The table lists the band gap, mean nearest-neighbour distance and density of 18 crystals that contain calcium, calculated with PBE in VASP 6.6.1. Unlike the other columns, the mean atomic mass follows directly from the formula.

```
crystal       structure  mean atomic mass (u)  band gap (eV)  mean nearest-neighbour distance (Å)  density (g/cm³)
CaB2C2           I4/mcm                 17.14           0.47                               1.7734            2.658
CaN2             I4/mmm                 22.70           0.00                               1.6240            2.889
Ca2ZrTiO6          I4/m                 31.52           2.87                               2.0798            4.208
CaMoO4         I4_1/amd                 33.34           3.74                               1.8809            3.594
CaPbB4C4           I422                 33.86           0.33                               1.8051            4.794
SrCaMg4          P6_3mc                 37.49           0.00                               3.3151            2.089
Ca2NbAlS6            R3                 39.24           1.25                               2.4593            2.740
Ca3ZrSn2O9         Cmmm                 39.52           2.43                               2.1493            4.774
BaCaAl7Ga            P2                 43.60           0.00                               2.8039            3.216
Ca2HfSnO6          I4/m                 47.34           3.95                               2.1481            6.008
BaCaRu2O6          Amm2                 47.55           0.00                               2.1055            6.253
Ca2Br2O            Cmmm                 51.19           3.31                               2.6152            3.522
CaZn2          P6_3/mmc                 56.95           0.00                               2.8989            4.661
CaZn5            P6/mmm                 61.16           0.00                               2.7109            5.687
Ca2ZnSn            Amm2                 66.06           0.00                               3.0419            3.825
CaSn               Cmcm                 79.39           0.00                               3.1114            4.286
Ca4MgGe4Pb3       P-43m                 91.39           0.00                               3.0416            5.112
CsRbCa2Y2Te6       Amm2                103.50           1.43                               3.1455            4.147
```

Crystals with a higher mean atomic mass tend to have a larger mean nearest-neighbour distance. The tendency does not hold for CaZn5 and SrCaMg4. Although CaZn5 has the higher mean atomic mass, 61.16 u compared with 37.49 u, its mean nearest-neighbour distance of 2.7109 Å is smaller than the 3.3151 Å of SrCaMg4. At 3.3151 Å, the mean nearest-neighbour distance of SrCaMg4 is the largest in the set. That of CaN2, 1.6240 Å, is the smallest.

Band gaps calculated with PBE are usually smaller than measured ones.